This table brings together the mean nearest-neighbour distance and band gap of 9 crystals that contain oxygen. The numbers come from calculations with RPBE in SIESTA. The mean atomic mass in the table is not a calculated result but follows directly from each formula.

| crystal | structure | mean atomic mass (u) | mean nearest-neighbour distance (Å) | band gap (eV) |
|---|---|---|---|---|
| ZrSi2O6 | C2 | 27.04 | 1.68 | 5.318 |
| TiVO4 | Cmmm | 27.13 | 1.95 | 0.000 |
| Si3SnO8 | C2 | 27.58 | 1.68 | 3.171 |
| ZrO2 | P4_2/nmc | 41.07 | 2.09 | 3.963 |
| ZrGeO3 | cubic perovskite | 42.37 | 2.25 | 1.333 |
| TiWO5 | Pm | 44.53 | 1.87 | 1.097 |
| HfSiSnO6 | P2 | 46.81 | 1.79 | 3.213 |
| W2MoO9 | P-3m1 | 50.64 | 1.92 | 0.230 |
| LaLuCl2O2 | Imma | 69.46 | 2.56 | 4.556 |

Across this set, knowing the mean nearest-neighbour distance of a crystal says little about its band gap. Among these crystals, ZrSi2O6 has the largest band gap, at 5.318 eV, while TiVO4 has the smallest band gap, at 0.000 eV.